Shear modulus, elastic constant C44 and elastic constant C33 for crystals of space group R-3m that contain sulfur

The table below lists the shear modulus, elastic constant C44 and elastic constant C33 of 6 crystals of space group R-3m that contain sulfur, calculated with SevenNet-l3i5+D3(BJ) in SevenNet 0.13.0. From the formula alone follows the mean atomic mass, so this column is not a calculated result.

```
crystal    shear modulus (GPa)  mean atomic mass (u)  C44 (GPa)  C33 (GPa)
Cs2CdS2O6                16.28                  48.9       15.4      29.96
Zr3HfS8                  22.20                  59.1        9.6      50.79
In2S3                    17.84                  65.2        9.7      40.19
Sb2S3                    21.56                  67.9       32.5      55.05
Bi2S3                    18.95                 102.8       22.1      40.87
Bi2Te2S                  17.30                 141.0       24.4      37.30
```

The elastic constant C33 ranges from 29.96 GPa for Cs2CdS2O6 to 55.05 GPa for Sb2S3. In general, a higher elastic constant C33 goes with a higher shear modulus in this table, though not in every case. This does not hold for Sb2S3 and Zr3HfS8. The elastic constant C33 of Sb2S3 is higher (55.05 GPa against 50.79 GPa), while its shear modulus is lower (21.56 GPa against 22.20 GPa).